We calculated the mean nearest-neighbour distance and density of 10 crystals of space group I4/mmm with PBEsol in Quantum ESPRESSO. The table gives the values. The mean atomic mass in the table was not a result of the calculations but followed from the formula of each crystal.

<table>
<tr><th>crystal</th><th>mean nearest-neighbour distance (Å)</th><th>mean atomic mass (u)</th><th>density (g/cm³)</th></tr>
<tr><td>TaV4C5</td><td>2.0407</td><td>44.48</td><td>7.962</td></tr>
<tr><td>Ba2TiTe4</td><td>2.9117</td><td>118.99</td><td>5.713</td></tr>
<tr><td>Mn2NiPd</td><td>2.5891</td><td>68.75</td><td>8.644</td></tr>
<tr><td>Ta2O5</td><td>1.9083</td><td>63.13</td><td>5.559</td></tr>
<tr><td>Ba2Tl2CuO6</td><td>2.1172</td><td>76.63</td><td>8.131</td></tr>
<tr><td>Cu4Cl2O</td><td>2.1297</td><td>48.73</td><td>5.658</td></tr>
<tr><td>Zr2Pb3Te7</td><td>2.9199</td><td>141.44</td><td>7.205</td></tr>
<tr><td>Ba2Zr2Co3O8</td><td>2.0859</td><td>50.79</td><td>6.307</td></tr>
<tr><td>LaRu2Ge2</td><td>2.6024</td><td>97.26</td><td>8.821</td></tr>
<tr><td>Ba2SrCaZr4O12</td><td>2.2347</td><td>47.96</td><td>5.575</td></tr>
</table>

In this set, the mean nearest-neighbour distance was largest for Zr2Pb3Te7, with 2.9199 Å, and smallest for Ta2O5, with 1.9083 Å. Crystals with a larger mean nearest-neighbour distance mostly had a higher mean atomic mass as well. Comparing Ba2SrCaZr4O12 with Ta2O5 went against the tendency: the mean nearest-neighbour distance of Ba2SrCaZr4O12 was larger (2.2347 Å against 1.9083 Å), yet its mean atomic mass was lower (47.96 u against 63.13 u).